I calculated the Debye temperature and static permittivity of 14 crystals of space group Fm-3m with PBE, using VASP, and the values are collected in the table below.

```
crystal     elastic Debye temperature (K)  static relative permittivity
K2NiF6                              244.1                          5.78
Cs2GeF6                             148.5                          5.93
Cs2PbF6                             113.5                          8.35
K2LiAlF6                            394.0                          8.86
Ag2SiF6                             167.1                         13.72
Cs2AgAsCl6                          170.6                         18.16
Li3As                               461.4                         22.22
Na2NiF6                             297.2                         25.05
Na2LiAlF6                           504.3                         26.91
Ba2NbAlO6                           540.9                         32.93
Ba2HfPbO6                           406.9                         45.33
Ba2ZrPbO6                           427.3                         45.69
Ba2TiPbO6                           446.8                         62.69
Ba2LuNbO6                           471.5                         62.78
```

Ba2LuNbO6 comes out on top in static permittivity at 62.78, while K2NiF6 sits at the bottom with 5.78. I see a general trend: a higher Debye temperature usually comes with a higher static permittivity. One case that goes against this is Li3As and Ba2HfPbO6: Li3As has the higher Debye temperature of the two (461.4 K against 406.9 K), yet its static permittivity of 22.22 is lower than the 45.33 of Ba2HfPbO6. The series Ba2TiPbO6 62.69, Ba2ZrPbO6 45.69, Ba2HfPbO6 45.33 shows the static permittivity dropping steadily as the element moves down the group. Among the 5 crystals that contain barium, the mean static permittivity is 49.88, compared with 15.00 for the remaining ones.